Computed surface energy and band gap for a set of films that contain carbon

Listed below are 10 films that contain carbon with their surface energy and band gap. All values were computed with PBE using ABINIT.

```
crystal         crystal structure    film  surface energy (J/m²)  band gap (eV)
ZrC(001)                rock salt   9.4 Å                   1.61            0.0
TaC(110)                rock salt  14.3 Å                   3.27            0.0
ZrNbC2(11-20)                R-3m   8.1 Å                   3.05            0.0
SiSnC2(11-20)                 R3m   6.7 Å                   1.79            0.4
HfC(0001)                P6_3/mmc   9.3 Å                   1.60            0.5
ZrSiC2(10-10)              P6_3mc   8.8 Å                   1.35            0.5
CaSc2CO2(100)              I4/mmm   3.9 Å                   0.81            0.5
Al4C3(10-11)                 R-3m   8.7 Å                   1.47            1.4
Al2CO(11-20)                P-6m2   6.9 Å                   1.18            2.2
KCaCO3F(11-20)              P-6m2  12.9 Å                   0.42            4.0
```

The 3 crystals that contain oxygen have a mean band gap of 2.2 eV, the remaining ones 0.4 eV. Crystals with a larger band gap tend to have a lower surface energy. The trend does not hold for Al4C3(10-11) relative to CaSc2CO2(100): band gap 1.4 eV against 0.5 eV, surface energy 1.47 J/m² against 0.81 J/m². The crystal with the larger band gap thus has the higher surface energy.